Table of crystals that contain caesium with longitudinal speed of sound, elastic constant C33 and elastic constant C44

We tabulate the longitudinal speed of sound, elastic constant C33 and elastic constant C44 for 8 crystals that contain caesium. Every entry was calculated. The method is PBEsol, and the program is GPAW.

| crystal | structure | longitudinal speed of sound (km/s) | C33 (GPa) | C44 (GPa) |
|---|---|---|---|---|
| CsYSe2 | R-3m | 3.73 | 77.60 | 24.9 |
| CsLaSe2 | R-3m | 3.43 | 58.98 | 20.0 |
| Cs2NaLaCl6 | P4/mmm | 3.17 | 55.35 | 6.6 |
| CsGeI2Br | P4/mmm | 2.95 | 53.75 | 10.6 |
| CsLaTe2 | R-3m | 2.96 | 45.55 | 17.6 |
| CsZnBr3 | P6_3/mmc | 2.27 | 44.82 | 2.7 |
| Cs4HgP2 | R-3m | 2.29 | 32.69 | 4.6 |
| CsTiTlH6 | P3m1 | 2.61 | 18.73 | 11.8 |

The longitudinal speed of sound mostly grows with the elastic constant C44. A few crystals may break this pattern. CsTiTlH6 and Cs2NaLaCl6 go against this tendency. CsTiTlH6 has the higher elastic constant C44, 11.8 GPa against 6.6 GPa. Yet its longitudinal speed of sound is lower, 2.61 km/s against 3.17 km/s. Of all crystals here, CsYSe2 has the highest elastic constant C44. Its value is 24.9 GPa. The lowest elastic constant C44 is that of CsZnBr3, at 2.7 GPa.